Point defects in crystals that contain caesium: calculated maximum atomic spin moment and maximum gap near the Fermi level

Calculated with PBEsol in VASP, the maximum atomic spin moment and maximum gap near the Fermi level of 7 point defects in crystals that contain caesium are collected in the table below. Structures used here had been relaxed beforehand with PBE.

```
crystal     crystal structure                                                                     defect  max. spin moment of an atom (μB)  max. gap near the Fermi level (eV)
CsHgF3                 P4/mmm    H interstitial, +2% biaxial strain in the (001) plane, cell of 31 atoms                               0.3                                 0.4
CsK3Br4                 Im-3m                                                                   6.25% Se                               0.5                                 2.8
CsBe2BO3F2                R32                                                 Ge-doped, cell of 36 atoms                               0.3                                 3.3
Cs2SnCl6                Fm-3m                                               Cl vacancy, cell of 35 atoms                               0.3                                 1.7
CsNaH2O2                   Pm                                               Na vacancy, cell of 47 atoms                               0.2                                 2.7
Cs2BiSbO4                  C2                                                                    6.25% N                               0.3                                 1.6
CsBr                   I4/mmm  H interstitial, −1.5% biaxial strain in the (001) plane, cell of 33 atoms                               0.3                                 2.2
```

There is no evident trend linking maximum atomic spin moment to maximum gap near the Fermi level in the data below. Maximum gap near the Fermi level ranges from 0.4 eV for the H interstitial in CsHgF3 up to 3.3 eV for Ge-doped CsBe2BO3F2.